**Table: mean nearest-neighbour distance and surface energy of films with (010) faces that contain copper**

Runs in LAMMPS with EAM gave the mean nearest-neighbour distance and surface energy of the 9 films with (010) faces that contain copper listed in the table.

| crystal | crystal structure | film | mean nearest-neighbour distance (Å) | surface energy (J/m²) |
|---|---|---|---|---|
| AlCu3(010) | P2_1/m | 6.7 Å | 2.5228 | 1.5 |
| NiCu2(010) | Immm | 10.6 Å | 2.5050 | 2.5 |
| CoNiCu(010) | Imm2 | 9.0 Å | 2.4988 | 1.8 |
| Al2Cu(010) | Cmmm | 17.4 Å | 2.6177 | 1.3 |
| Al2CuAg2(010) | Immm | 5.9 Å | 2.7679 | 1.1 |
| Al3Cu(010) | C2/m | 9.8 Å | 2.6978 | 1.3 |
| NiCu4Ag(010) | Cm | 5.5 Å | 2.5329 | 1.4 |
| Co9Cu(010) | Amm2 | 18.8 Å | 2.4870 | 2.3 |
| NiCu5(010) | C2/m | 3.8 Å | 2.5166 | 2.4 |

The table showed a tendency for the surface energy to be lower in crystals whose mean nearest-neighbour distance was larger. Against this tendency, the surface energy of NiCu2(010) (2.5 J/m²) was higher than that of Co9Cu(010) (2.3 J/m²), even though NiCu2(010) had the larger mean nearest-neighbour distance (2.5050 Å against 2.4870 Å). Although the mean nearest-neighbour distance was almost equal for NiCu2(010) and CoNiCu(010) (2.5050 Å, 2.4988 Å), the surface energy was 2.5 J/m² for NiCu2(010) and 1.8 J/m² for CoNiCu(010). NiCu2(010) came out with the highest surface energy (2.5 J/m²), while Al2CuAg2(010) had the lowest surface energy (1.1 J/m²).